# Worked example: defect formation energy, maximum atomic spin moment and gap between filled and empty levels of point defects in crystals that contain phosphorus

Using GPAW 26.7.0 at the PBE level, we computed the defect formation energy, maximum atomic spin moment and gap between filled and empty levels of 8 point defects in crystals that contain phosphorus. The table collects these results.

```
crystal    crystal structure                                     defect  defect formation energy (eV)  max. spin moment of an atom (μB)  gap between filled and empty levels (eV)
K4BeAsP                  R3m         P-on-Be antisite, cell of 28 atoms                           0.4                             0.140                                     0.375
K4HgP2                  R-3m         P-on-Hg antisite, cell of 28 atoms                           0.5                             0.130                                     0.279
Al4SbAs2P                 Pm          As interstitial, cell of 33 atoms                           2.6                             0.200                                     0.076
LiP5                  Pna2_1  P vacancy (site 1 of 5), cell of 23 atoms                           1.2                             0.194                                     0.049
MgSnP2                 I-42d                P vacancy, cell of 31 atoms                           1.8                             0.083                                     0.000
B5AsP2N2                  Cm               As vacancy, cell of 39 atoms                           2.6                             0.101                                     0.000
AlIn3SbP3               Amm2               Al vacancy, cell of 31 atoms                           3.3                             0.060                                     0.000
Al2AsP                 P-4m2               As vacancy, cell of 31 atoms                           3.8                             0.040                                     0.000
```

Crystals with a larger gap between filled and empty levels mostly have a lower defect formation energy, although this is a tendency rather than a strict rule. The tendency does not hold for the As interstitial in Al4SbAs2P and the P vacancy in MgSnP2. The gap between filled and empty levels of the As interstitial in Al4SbAs2P is larger, 0.076 eV against 0.000 eV, but its defect formation energy, 2.6 eV, is higher than that of the P vacancy in MgSnP2, 1.8 eV. All defects here are neutral. Their energies refer to atoms exchanged with the pure elements.